The table lists the distance to the site's neighbours, maximum atomic spin moment, change in volume per atom and gap between filled and empty levels of 8 molybdenum-doped crystals that contain oxygen, calculated with r2SCAN+rVV10 in the unnamed plane-wave code.

| crystal | crystal structure | defect | mean distance to neighbours (Å) | max. spin moment of an atom (μB) | change in volume (%) | gap between filled and empty levels (eV) |
|---|---|---|---|---|---|---|
| Bi2SeO2 | I4/mmm | Mo-doped, cell of 25 atoms | 2.13 | 1.719 | -0.383 | 0.126 |
| Cu2O | Pn-3m | Mo-doped, cell of 48 atoms | 2.09 | 2.332 | 1.300 | 0.287 |
| KLi4NbO5 | P-1 | Mo-doped, cell of 44 atoms | 1.94 | 0.433 | -0.218 | 0.977 |
| LaAlO3 | R-3c | Mo-doped, cell of 40 atoms | 2.05 | 1.709 | 3.028 | 1.911 |
| Y3TaO7 | Cmcm | Mo-doped, cell of 44 atoms | 1.96 | 0.598 | -0.352 | 0.742 |
| In2O3 | R-3c | Mo-doped, cell of 40 atoms | 2.13 | 1.646 | -0.312 | 0.000 |
| TiO2 | rutile | Mo-doped, cell of 48 atoms | 2.00 | 1.060 | 0.655 | 0.281 |
| Al2GaInO6 | R3 | Mo-doped, cell of 40 atoms | 2.09 | 1.641 | 2.857 | 1.010 |

Maximum atomic spin moment and distance to the site's neighbours mostly rise together: a larger maximum atomic spin moment usually means a larger distance to the site's neighbours. Counterexample: Mo-doped Cu2O and Mo-doped In2O3. Maximum atomic spin moment: 2.332 μB and 1.646 μB. Distance to the site's neighbours: 2.09 Å and 2.13 Å. So Mo-doped Cu2O has the larger maximum atomic spin moment and yet the smaller distance to the site's neighbours.